**Computed density and volume per atom for crystals that contain titanium**

The table below lists the density and volume per atom of 7 crystals that contain titanium, calculated with PET-MAD-S 1.6 in UPET 0.3.1. The mean atomic mass column needs no calculation of the crystal. The formula fixes it. Keep in mind that such calculations cannot show whether every one of these crystals can be made, and some are known only on paper.

| crystal | structure | density (g/cm³) | mean atomic mass (u) | volume per atom (Å³) |
|---|---|---|---|---|
| Ti2SN2 | Cmc2_1 | 2.809 | 31.2 | 18.42 |
| Ti4NbN5 | I4/m | 6.020 | 35.4 | 9.78 |
| Zr2TiGeO8 | Cm | 4.528 | 35.9 | 13.17 |
| HfTi3O8 | Cm | 4.952 | 37.5 | 12.58 |
| Sr2TiPbO6 | P4mm | 6.287 | 52.6 | 13.90 |
| Ti2Fe4SnC | P4/mmm | 8.002 | 56.2 | 11.67 |
| ZrTiW2N2 | Amm2 | 11.345 | 89.1 | 13.05 |

In most cases a crystal with a higher mean atomic mass than another also has a higher density. Ti4NbN5 and Zr2TiGeO8 break the rule: Zr2TiGeO8 has a higher mean atomic mass (35.9 u against 35.4 u) and still a lower density (4.528 g/cm³ against 6.020 g/cm³). Zr2TiGeO8 is less dense than Ti4NbN5 even with heavier atoms, since each atom takes up more space: 13.17 Å³ for Zr2TiGeO8 and 9.78 Å³ for Ti4NbN5. Start with the extremes: the density is highest for ZrTiW2N2, at 11.345 g/cm³, and lowest for Ti2SN2, at 2.809 g/cm³.